# Exercise: formation energies for a set of crystals of space group R3m

We calculated the formation energies for 8 crystals of space group R3m with RPA@r2SCAN in VASP. The results are given in the table. The calculations started from structures that had been relaxed with r2SCAN. The mean atomic mass in the table was not a result of the calculations but followed directly from the formula.

| crystal | mean atomic mass (u) | formation energy (eV/atom) |
|---|---|---|
| CaZrPI | 72 | -1.174 |
| AgGaS2 | 60 | -0.546 |
| In2O3 | 56 | -1.757 |
| ZnAlPSe | 51 | -0.847 |
| MgGaInS4 | 48 | -1.038 |
| ZrTiCN | 41 | -1.375 |
| Ga2O3 | 37 | -2.059 |
| Al2O3 | 20 | -3.301 |

Reading down the column, we found the highest formation energy for AgGaS2 (-0.546 eV/atom) and the lowest formation energy for Al2O3 (-3.301 eV/atom). On the whole, the mean atomic mass was higher where the formation energy was higher. Comparing ZnAlPSe with CaZrPI gave a counterexample. The formation energy of ZnAlPSe, -0.847 eV/atom, was higher than that of CaZrPI, -1.174 eV/atom, whereas its mean atomic mass, 51 u, was lower than the 72 u found for CaZrPI. The series Al2O3 -3.301 eV/atom, Ga2O3 -2.059 eV/atom, In2O3 -1.757 eV/atom replaced a single element by the next one down its group, and each replacement raised the formation energy. The 3 crystals that contain oxygen had a mean formation energy of -2.372 eV/atom, against -0.996 eV/atom for the rest.